With HSE06 in the unnamed code, the change in volume per atom and gap between filled and empty levels were calculated for 8 gallium-doped crystals, and the table collects the results.

\begin{tabular}{lrrrr}
\hline
crystal & crystal structure & defect & change in volume (\%) & gap between filled and empty levels (eV) \\
\hline
AlAgTe2 & I-42d & Ga-doped, cell of 32 atoms & 0.03 & 1.905 \\
ZnCN2 & I-42d & Ga-doped, cell of 48 atoms & -0.29 & 1.391 \\
Y2C3N6 & C2/m & Ga-doped, cell of 33 atoms & 2.22 & 0.898 \\
ZnAg2I4 & Pmn2\_1 & Ga-doped, cell of 28 atoms & 1.12 & 0.793 \\
CaSnO3 & R-3 & Ga-doped, cell of 40 atoms & -0.86 & 0.565 \\
ScZn3AlO6 & R3m & Ga-doped, cell of 44 atoms & 0.62 & 0.000 \\
ZrSiO4 & I4\_1/amd & Ga-doped, cell of 36 atoms & 1.99 & 0.000 \\
ZnWO4 & P2/c & Ga-doped, cell of 24 atoms & -1.35 & 0.000 \\
\hline
\end{tabular}

Averaged over the 4 crystals that contain oxygen, the gap between filled and empty levels is 0.141 eV, against 1.247 eV for the rest. No evident pattern links the gap between filled and empty levels to the change in volume per atom among these crystals.